Each row holds one of 7 point defects in crystals that contain bismuth. The columns give the maximum shift of a host atom and outward shift of the neighbours, calculated with PBEsol in Quantum ESPRESSO 7.5.

| crystal | crystal structure | defect | max. shift of a host atom (Å) | mean outward shift of neighbours (Å) |
|---|---|---|---|---|
| RbBi2 | cubic Laves | Rb vacancy, cell of 23 atoms | 0.15 | -0.02 |
| LiMgBi | half-Heusler | Li-on-Mg antisite, cell of 24 atoms | 0.05 | -0.04 |
| Bi2SeO2 | I4/mmm | Bi vacancy, cell of 24 atoms | 0.15 | 0.15 |
| YPtBi | R3m | Pt-on-Y antisite, −1.5% biaxial strain in the (111) plane, cell of 24 atoms | 0.13 | -0.07 |
| Sc2InBiN4 | P4/mmm | Bi vacancy, cell of 31 atoms | 0.12 | 0.05 |
| NaBi3 | P6_3/mmc | Na vacancy, cell of 23 atoms | 0.05 | -0.05 |
| ScAlBi2O6 | R3 | O vacancy (next to 1 Al), cell of 29 atoms | 0.38 | 0.18 |

The maximum shift of a host atom mostly rises with the outward shift of the neighbours. Crystals with a larger outward shift of the neighbours usually show a larger maximum shift of a host atom. The Li-on-Mg antisite in LiMgBi and the Pt-on-Y antisite in YPtBi go against this tendency. The Li-on-Mg antisite in LiMgBi has the larger outward shift of the neighbours of the two (-0.04 Å against -0.07 Å). Yet its maximum shift of a host atom is smaller (0.05 Å against 0.13 Å).